The table below lists maximum zone-centre phonon frequency without LO shift, mean nearest-neighbour distance and refractive index for 11 crystals that contain carbon, all calculated with r2SCAN+D3(BJ)-ATM in the unnamed code.

| crystal | max. phonon at Γ, no LO shift (cm⁻¹) | mean nearest-neighbour distance (Å) | long-wavelength refractive index |
|---|---|---|---|
| ZnCd2C3N6 (C2/m) | 2056.34 | 1.4945 | 2.068 |
| CdCN2 (R-3m) | 2049.23 | 1.5114 | 2.037 |
| CaC2 (C2/m) | 1937.63 | 1.6844 | 1.922 |
| C5Br4 (P2_1/c) | 1528.91 | 1.6107 | 1.876 |
| BaC2 (C2/m) | 1904.97 | 1.8185 | 1.841 |
| ZnCO3 (R-3c) | 1420.33 | 1.4482 | 1.800 |
| ZnCdC2O6 (R-3) | 1412.80 | 1.4678 | 1.788 |
| CO2 (I-42d) | 1114.28 | 1.3897 | 1.758 |
| CaZnC2O6 (R-3) | 1429.51 | 1.4733 | 1.706 |
| MgCO3 (R-3c) | 1462.22 | 1.4459 | 1.633 |
| CaCO3 (R-3c) | 1447.27 | 1.4987 | 1.623 |

A higher maximum zone-centre phonon frequency without LO shift goes, on the whole, with a higher refractive index. Against the trend, MgCO3 combines a higher maximum zone-centre phonon frequency without LO shift than ZnCO3 (1462.22 cm⁻¹ versus 1420.33 cm⁻¹) with a lower refractive index (1.633 versus 1.800).